**Lattice parameter a and density of states near the Fermi level for crystals of space group Fm-3m that contain oxygen: calculated values**

Listed below are 6 crystals of space group Fm-3m that contain oxygen with their lattice parameter a and density of states near the Fermi level. All values were calculated with SCAN in VASP 6.6.1.

| crystal | a (Å) | DOS within 0.2 eV of the Fermi level (states/eV per atom) |
|---|---|---|
| Ba2ZrNbO6 | 8.321 | 0.228 |
| HfNbPb2O6 | 8.175 | 0.447 |
| CsLaTa2O6 | 8.145 | 0.292 |
| Ba2TiNbO6 | 8.116 | 0.222 |
| KLaTa2O6 | 8.027 | 0.282 |
| NaLaTa2O6 | 7.985 | 0.280 |

The lattice parameter a ranges from 7.985 Å for NaLaTa2O6 to 8.321 Å for Ba2ZrNbO6. When the crystals are compared by lattice parameter a and by density of states near the Fermi level, no clear connection between the two is found.